**Elastic constant C13, lattice parameter c and Poisson's ratio computed for crystals with the rutile structure**

This table contains calculated values of the elastic constant C13, lattice parameter c and Poisson's ratio for 10 crystals with the rutile structure. The calculations were made with PET-MAD-S 1.6 in UPET.

```
crystal,C13 (GPa),c (Å),Poisson's ratio
MgH2,31,3.008,0.22
CuH2,89,2.479,0.35
WO2,127,2.687,0.27
SnO2,147,3.206,0.29
TiO2,151,2.951,0.27
HfO2,156,3.230,0.29
GeO2,169,2.870,0.24
NbO2,171,2.912,0.40
RuO2,173,3.110,0.31
SiO2,187,2.667,0.19
```

No systematic connection between the lattice parameter c and the Poisson's ratio can be made out from the values listed. The Poisson's ratio rises steadily in the series SiO2 0.19, GeO2 0.24, SnO2 0.29, in which a single element is replaced by the next one down its group.